### Calculated layer spacing and energy above the bulk of sheets that contain selenium

We calculated the layer spacing and energy above the bulk of 17 sheets that contain selenium with SevenNet-l3i5+D3(BJ), using SevenNet 0.13.0, and the results are listed below.

| crystal | form | layer spacing (Å) | energy above the bulk (J/m²) |
|---|---|---|---|
| Bi2Se2S | 2 layers | 9.3896 | 0.4 |
| BiSbSe3 | 2 layers | 9.3522 | 0.4 |
| BiAsTeSe2 | 3 layers | 9.3039 | 0.3 |
| Al2TeSe | 3 layers | 8.6824 | 0.2 |
| In2SeS | 2 layers | 8.3525 | 0.3 |
| Ga6TeSe5 | 2 layers | 8.1182 | 0.3 |
| GaSe | 3 layers | 7.9792 | 0.3 |
| MoSe2 | 2 layers | 6.3655 | 0.6 |
| SnSe2 | 4 layers | 6.1547 | 0.3 |
| HfSe2 | 3 layers | 6.1481 | 0.4 |
| HfSn3Se8 | 2 layers | 6.0961 | 0.4 |
| ZrHfSe3S | 2 layers | 6.0799 | 0.4 |
| SnSeS | 4 layers | 6.0168 | 0.3 |
| Sn4SeS7 | 2 layers | 5.8023 | 0.3 |
| PtSn2Se5S | 2 layers | 5.7398 | 0.4 |
| PtSn2Se2S4 | 2 layers | 5.5126 | 0.4 |
| AlSe | 2 layers | 5.2714 | 0.3 |

We do not see any clear link between energy above the bulk and layer spacing for these crystals. Among these crystals, Bi2Se2S has the largest layer spacing (9.3896 Å) and AlSe the smallest (5.2714 Å). The 3 crystals that contain bismuth have a mean layer spacing of 9.3486 Å. For the others the mean is 6.5942 Å.